Listed below are 11 crystals that contain indium together with their volume per atom, refractive index at 589 nm and formation energy. These values were obtained from PBEsol calculations in GPAW.

\begin{tabular}{lrrrr}
\hline
crystal & structure & volume per atom (Å³) & refractive index at 589 nm & formation energy (eV/atom) \\
\hline
In2Te3 & I4\_1md & 40.1 & 3.514 & -0.2285 \\
GaInSbAs & Pmm2 & 28.4 & 3.836 & -0.1443 \\
InAgSe2 & I-42d & 27.2 & 3.022 & -0.3712 \\
In4Cu4Se5S3 & Imm2 & 22.8 & 2.947 & -0.4468 \\
GaInAg2S4 & I-42m & 22.5 & 2.845 & -0.4643 \\
GaInAu2S4 & I-42m & 22.4 & 2.852 & -0.3251 \\
In3Os & P4\_2/mnm & 22.2 & 4.603 & 0.0206 \\
In6FeOs & Pmn2\_1 & 21.3 & 4.936 & 0.0141 \\
Li2GaInS4 & I-42m & 21.1 & 2.634 & -0.9864 \\
In3Fe & P4\_2/mnm & 20.3 & 5.381 & 0.0025 \\
LaInO3 & cubic perovskite & 14.0 & 2.532 & -2.2705 \\
\hline
\end{tabular}

As a rule, though not without exceptions, the crystals with the higher formation energy are also those with the higher refractive index at 589 nm. The tendency is not followed by In3Os and In3Fe. Here In3Os has the higher formation energy, 0.0206 eV/atom compared with 0.0025 eV/atom, while its refractive index at 589 nm of 4.603 is lower than the value of 5.381 for In3Fe. The 4 crystals that contain sulfur have a mean refractive index at 589 nm of 2.820, compared with 3.975 for the remaining crystals.